This table gives calculated values of the band gap and bulk modulus for 9 crystals of space group P4/nmm. The calculations used PBEsol as implemented in GPAW. The column for mean atomic mass is derived from the formula rather than from the calculations.

```
crystal  mean atomic mass (u)  band gap (eV)  bulk modulus (GPa)
NbSiBi                    110          0.000               126.3
NaAuSe                    100          0.000                43.4
CsMgSb                     93          0.772                19.9
KMgBi                      91          0.530                21.9
SrCdSbF                    85          0.726                47.6
RbMgSb                     77          1.086                22.8
KMgSb                      62          1.324                24.9
NbSiP                      51          0.000               184.1
ZrSiS                      50          0.000               141.9
```

Of the crystals in the table, NbSiP has the highest bulk modulus at 184.1 GPa, and CsMgSb has the lowest, at 19.9 GPa. On the whole, the crystals whose band gap is larger are those whose bulk modulus is lower. The trend does not hold everywhere. Compared with CsMgSb, KMgSb has a larger band gap (1.324 eV against 0.772 eV), but its bulk modulus is higher (24.9 GPa against 19.9 GPa).